# Calculated maximum zone-centre phonon frequency without LO shift, minimum optical phonon frequency and mean nearest-neighbour distance for crystals that contain indium

This page lists the maximum zone-centre phonon frequency without LO shift, minimum optical phonon frequency and mean nearest-neighbour distance of 7 crystals that contain indium. I calculated all values with optB88-vdW in CP2K.

```
crystal,"max. phonon at Γ, no LO shift (cm⁻¹)",min. optical phonon at Γ (cm⁻¹),mean nearest-neighbour distance (Å)
AlInBiAs (P3m1),325.63,32.5,2.6199
GaInS2 (P-6m2),318.02,-37.3,2.4690
AlIn2Sb2P (I-4m2),314.85,51.6,2.6692
In5As4P (Imm2),294.15,34.6,2.6536
GaIn5As6 (P-4m2),253.51,-63.2,2.6526
KInSe2 (P-4m2),213.59,39.2,2.7821
In4BiSb3 (P-43m),157.90,21.9,2.9055
```

The largest mean nearest-neighbour distance in the table belongs to In4BiSb3 (2.9055 Å), the smallest to GaInS2 (2.4690 Å). On the whole, maximum zone-centre phonon frequency without LO shift falls as mean nearest-neighbour distance rises in this table, with some exceptions. AlIn2Sb2P does not fit the trend. Compared with GaIn5As6, its mean nearest-neighbour distance is larger (2.6692 Å against 2.6526 Å), while its maximum zone-centre phonon frequency without LO shift is higher (314.85 cm⁻¹ against 253.51 cm⁻¹).

The table gives imaginary phonon frequencies with a minus sign. I take any such value to mean that the structure is not stable in this form.